**Calculated lattice parameter a, density of states near the Fermi level and lattice parameter b of crystals of space group Pm that contain germanium**

This table holds 7 crystals of space group Pm that contain germanium. The lattice parameter a, density of states near the Fermi level and lattice parameter b shown for each were calculated with PBEsol in GPAW 26.7.0.

```
crystal	a (Å)	DOS within 0.2 eV of the Fermi level (states/eV per atom)	b (Å)
TiNiSiGe	5.9438	0.60	2.89
ZrNiSiGe	6.0927	0.55	2.97
Ti3WSi2Ge2	4.9011	0.53	3.00
HfNiSiGe	6.0709	0.52	3.00
NiPd2RuGe4	5.7370	0.31	3.25
ZrNiPt2Ge4	5.7994	0.51	3.76
Zr3HfSi2Ge2	5.3006	0.25	3.82
```

Crystals with a larger lattice parameter b mostly have a lower density of states near the Fermi level. Not every pair fits. The density of states near the Fermi level of ZrNiPt2Ge4 is higher than that of NiPd2RuGe4 (0.51 states/eV per atom against 0.31 states/eV per atom), although the lattice parameter b of ZrNiPt2Ge4 is larger (3.76 Å against 3.25 Å). Of all entries, TiNiSiGe has the highest density of states near the Fermi level, at 0.60 states/eV per atom, and Zr3HfSi2Ge2 the lowest, at 0.25 states/eV per atom. I find a steady decrease in the density of states near the Fermi level along TiNiSiGe 0.60 states/eV per atom, ZrNiSiGe 0.55 states/eV per atom, HfNiSiGe 0.52 states/eV per atom, a series in which just one element moves down a group.